Films with (110) faces: minimum direct gap, electron affinity and ionisation energy

This memo covers 18 films with (110) faces. Their minimum direct gap, electron affinity and ionisation energy were calculated with GPAW using PBE0@PBE, and the results are tabulated below. Before these calculations, all structures had been relaxed using PBEsol.

| crystal | crystal structure | film | minimum direct gap (eV) | electron affinity (eV) | ionisation energy (eV) |
|---|---|---|---|---|---|
| GaIn2N3(110) | – | 11 Å, Ga at the surface | 1.459 | 5.15 | 6.6 |
| GaInP2(110) | Pmn2_1 | 10.7 Å | 2.539 | 2.98 | 5.4 |
| CdTe(110) | zinc blende | 16.1 Å | 2.566 | 3.47 | 6.0 |
| InAlN2(110) | I-42d | 8.3 Å | 2.817 | 3.76 | 6.5 |
| GaP(110) | zinc blende | 11.5 Å | 3.103 | 3.69 | 6.1 |
| BaTe(110) | – | 10 Å, Ba at the surface | 3.212 | 1.92 | 4.9 |
| SiC(110) | zinc blende | 15.4 Å, H-capped | 3.271 | 2.81 | 6.0 |
| Zn2TeSe(110) | – | 8 Å, Te at the surface | 3.275 | 2.70 | 6.0 |
| ZnTe(110) | zinc blende | 8.6 Å | 3.451 | 2.62 | 6.1 |
| ZnCdTe2(110) | I-42d | 4.5 Å | 3.616 | 2.62 | 6.2 |
| SiS2(110) | I-42d | 11.4 Å | 4.307 | 3.60 | 7.9 |
| Mg2CdO3(110) | I4/mmm | 6.7 Å | 4.487 | 2.55 | 6.1 |
| Rb4HCl3(110) | P4/mmm | 9.7 Å | 4.699 | 0.51 | 5.0 |
| MgSiN2(110) | I-42d | 8.1 Å | 4.719 | 2.05 | 6.6 |
| ZnS(110) | zinc blende | 3.8 Å | 4.756 | 2.55 | 7.3 |
| RbBr(110) | rock salt | 19.4 Å | 5.711 | 1.07 | 6.8 |
| MgWO4(110) | I4_1/amd | 9.5 Å | 6.357 | 2.48 | 8.8 |
| Y2Si2O7(110) | C2/m | 10.7 Å | 6.709 | 1.33 | 8.0 |

There is a general tendency for the electron affinity to be smaller where the minimum direct gap is larger. This does not hold for every pair. SiS2(110) has the larger minimum direct gap (4.307 eV against 3.212 eV for BaTe(110)), yet its electron affinity is larger: 3.60 eV against 1.92 eV.